We calculated the net spin moments per atom of 6 crystals that contain copper with LDA, running CP2K, and the values are set out in the table below. Relaxation of the crystal structures had been carried out earlier, with rev-vdW-DF2. Unlike the other columns, the mean atomic mass was not calculated but taken from the chemical formula.

| crystal | structure | net moment per atom (μB) | mean atomic mass (u) |
|---|---|---|---|
| CrCuP2S6 | C2 | 0.00 | 37 |
| Cu2NCl | P-6m2 | 0.00 | 44 |
| CuSnO2 | Pmm2 | 0.00 | 54 |
| CuGe2SnO5 | P3m1 | 0.03 | 45 |
| MgCuO2 | Cm | 0.25 | 30 |
| CrCuTe2 | P-4m2 | 0.75 | 93 |

The values of the net spin moment per atom were scattered without a clear pattern when set against the mean atomic mass.